### Mean nearest-neighbour distance and density across crystals that contain germanium

The mean nearest-neighbour distance and density below were calculated for 10 crystals that contain germanium with PBEsol, using VASP 6.6.1.

```
crystal    structure  mean nearest-neighbour distance (Å)  density (g/cm³)
MgGeH6           R-3                                 1.71            2.458
Si2GeSnC2       P3m1                                 1.99            4.894
GePb3C2       P6_3mc                                 2.36            8.871
Ge3Sn3P8         P-6                                 2.37            3.801
YCo2Ge2       I4/mmm                                 2.45            7.665
Pd4PtGe        P-6m2                                 2.58           12.959
TaVSi2Ge2         Cm                                 2.61            8.371
Si5GeSb8          Cc                                 2.61            4.962
Ti2Si3Ge        Amm2                                 2.64            4.859
Sr3Ge2As4     P2_1/c                                 2.67            4.861
```

No clear trend connects density with mean nearest-neighbour distance in this table. With 4.894 g/cm³ and 4.859 g/cm³, Si2GeSnC2 and Ti2Si3Ge are close in density, while their mean nearest-neighbour distance is clearly apart (1.99 Å and 2.64 Å).